The table lists the formation energy, volume per atom and density of states near the Fermi level of 10 crystals of space group Pmn2_1, calculated with PBE in VASP 6.6.1. The mean atomic mass follows directly from the formula of each crystal and is not a calculated result.

| crystal | mean atomic mass (u) | formation energy (eV/atom) | volume per atom (Å³) | DOS within 0.2 eV of the Fermi level (states/eV per atom) |
|---|---|---|---|---|
| Pt2GePb | 167.5 | −0.2982 | 19.5 | 0.382 |
| NiCuAuSn | 109.5 | −0.0651 | 15.6 | 0.457 |
| ZrPtGe2 | 107.9 | −0.5700 | 18.1 | 0.409 |
| CoAuGe2 | 100.3 | 0.0111 | 16.0 | 0.429 |
| ZrTaSiGe | 93.2 | −0.3522 | 17.6 | 0.448 |
| CoCuSn2 | 90.0 | 0.0345 | 17.2 | 0.505 |
| GaCoAgSb | 89.6 | 0.0594 | 17.5 | 0.573 |
| CoAgGe2 | 78.0 | 0.0739 | 16.8 | 0.523 |
| NiRuSiSn | 76.6 | −0.3384 | 16.0 | 0.441 |
| CoCuGe2 | 66.9 | −0.0496 | 14.1 | 0.460 |

For GaCoAgSb, a density of states near the Fermi level of 0.573 states/eV per atom is obtained, the highest in the table. The lowest, 0.382 states/eV per atom, is obtained for Pt2GePb. On the whole, the density of states near the Fermi level is higher where the formation energy is higher, although the tendency is not strict. The tendency does not hold for Pt2GePb compared with ZrTaSiGe. With formation energy values of −0.2982 eV/atom and −0.3522 eV/atom, their densities of states near the Fermi level are 0.382 states/eV per atom and 0.448 states/eV per atom, so the density of states near the Fermi level of Pt2GePb is lower.